Results for films with (100) faces: surface energy and work function

The following values are calculated, not measured: surface energy and work function for 14 films with (100) faces, obtained with PBEsol in Quantum ESPRESSO 7.5.

| crystal | crystal structure | film | surface energy (J/m²) | work function (eV) |
|---|---|---|---|---|
| RbHg2(100) | Imma | 5.3 Å | 0.27 | 2.699 |
| BaSrBi(100) | I4/mmm | 7.6 Å | 0.45 | 2.547 |
| Ba2Mn2Se2OF2(100) | I4/mmm | 6.4 Å | 0.71 | 2.892 |
| Ag2PdSn(100) | Pmn2_1 | 4.7 Å | 0.92 | 4.436 |
| SrPd2Ge2(100) | I4/mmm | 4.4 Å | 1.01 | 3.757 |
| CaCoNiAs2(100) | I-4m2 | 8.0 Å | 1.12 | 4.284 |
| TiWO4(100) | I-4m2 | 5.9 Å | 1.49 | 4.186 |
| Al2NiCu(100) | Imm2 | 6.9 Å | 1.62 | 4.388 |
| MoP2(100) | C2/m | 3.7 Å | 1.68 | 4.678 |
| YNiSi3(100) | Cmmm | 7.8 Å | 1.70 | 4.310 |
| Zr3Ga2(100) | P4/mbm | 7.3 Å | 2.20 | 3.790 |
| Hf4ZnAu(100) | C2/m | 22.7 Å | 2.75 | 4.130 |
| Zr2Ti2NbN5(100) | C2/m | 8.9 Å | 2.81 | 3.693 |
| Sc4InN5(100) | C2/m | 9.2 Å | 3.30 | 3.525 |

The work function does not follow the surface energy in any recognisable pattern here. The highest surface energy in the table belongs to Sc4InN5(100) (3.30 J/m²), and the lowest to RbHg2(100) (0.27 J/m²).